## Table of density, density of states near the Fermi level and volume per atom, crystals that contain zinc

This table covers 6 crystals that contain zinc. The columns give density, density of states near the Fermi level and volume per atom, calculated with LDA in GPAW.

\begin{tabular}{lrrr}
\hline
crystal & density (g/cm³) & DOS within 0.2 eV of the Fermi level (states/eV per atom) & volume per atom (Å³) \\
\hline
Zn2PdRu (Pmm2) & 10.595 & 0.711 & 13.25 \\
ZnPt (CsCl type) & 15.980 & 0.450 & 13.53 \\
ZnSnO2 (P-4m2) & 6.352 & 0.044 & 14.12 \\
YZn5 (P6/mmm) & 7.441 & 0.309 & 15.47 \\
ZrZnIr4 (F-43m) & 16.410 & 0.775 & 15.61 \\
SrZn2Ag2 (I4/mmm) & 7.223 & 0.450 & 19.96 \\
\hline
\end{tabular}

ZrZnIr4 has the highest density of states near the Fermi level in the table, 0.775 states/eV per atom. The lowest density of states near the Fermi level belongs to ZnSnO2, with 0.044 states/eV per atom. Crystals with a higher density mostly have a higher density of states near the Fermi level as well. ZnPt and Zn2PdRu break the trend. The density is higher for ZnPt (15.980 g/cm³) than for Zn2PdRu (10.595 g/cm³). The density of states near the Fermi level is lower for ZnPt (0.450 states/eV per atom) than for Zn2PdRu (0.711 states/eV per atom).